## Table of minimum direct gap, mean nearest-neighbour distance, effective electron mass and density for crystals of space group Pm

The following data cover 8 crystals of space group Pm. Their minimum direct gap, mean nearest-neighbour distance, effective electron mass and density were calculated with r2SCAN, using GPAW 26.7.0.

```
crystal	minimum direct gap (eV)	mean nearest-neighbour distance (Å)	electron mass (mₑ)	density (g/cm³)
ZnCd4HgTe6	0.88	2.769	0.1	6.052
Ga2In2AsP3	1.02	2.436	0.1	4.725
MgZn2CdO4	1.19	1.989	0.2	5.366
Al6As5P	1.79	2.431	0.3	3.486
Si3GeSn2N8	2.31	1.787	0.3	4.763
Si3Ge3N8	4.01	1.770	0.4	4.301
Sc2AlBN4	0.79	1.800	0.6	3.816
K2GeSnCl6	3.47	2.581	1.7	2.683
```

Averaged over the 3 crystals that contain germanium, the effective electron mass is 0.8 mₑ. For the others the mean is 0.3 mₑ. Where the effective electron mass is larger, the density is generally lower. Compare MgZn2CdO4 with Ga2In2AsP3: the effective electron mass is 0.2 mₑ for MgZn2CdO4 and 0.1 mₑ for Ga2In2AsP3, so larger for MgZn2CdO4, whereas the density of MgZn2CdO4, 5.366 g/cm³, is higher than that of Ga2In2AsP3, 4.725 g/cm³.